Below, the mean nearest-neighbour distance and energy above the bulk of 15 single layers that contain sulfur are shown. These values were obtained from PET-OMat-S+D3(BJ) calculations in UPET.

| crystal | mean nearest-neighbour distance (Å) | energy above the bulk (J/m²) |
|---|---|---|
| WMo2Se3S3 | 2.44 | 0.52 |
| Bi2Te2S | 3.00 | 0.36 |
| ScGaS3 | 2.34 | 0.48 |
| Sc2Te2S | 2.70 | 0.42 |
| In6Se5S | 2.62 | 0.31 |
| Ga2TeS | 2.48 | 0.30 |
| InSbS | 2.64 | 0.39 |
| CrMoSO5 | 1.72 | 0.26 |
| GaInS2 | 2.45 | 0.30 |
| Sn4Se7S | 2.69 | 0.35 |
| LaBiS2O | 2.51 | 0.65 |
| Sb4Te3S3 | 2.78 | 0.40 |
| ZrS3 | 2.34 | 0.38 |
| TaReS4 | 2.41 | 0.53 |
| HfPt2Se5S | 2.51 | 0.49 |

Of all entries, the energy above the bulk of LaBiS2O is highest (0.65 J/m²). That of CrMoSO5 is lowest (0.26 J/m²). Between mean nearest-neighbour distance and energy above the bulk, no clear connection appears in this table. Averaged over the 3 crystals that contain indium, the energy above the bulk is 0.33 J/m². Averaged over the others, it is 0.43 J/m².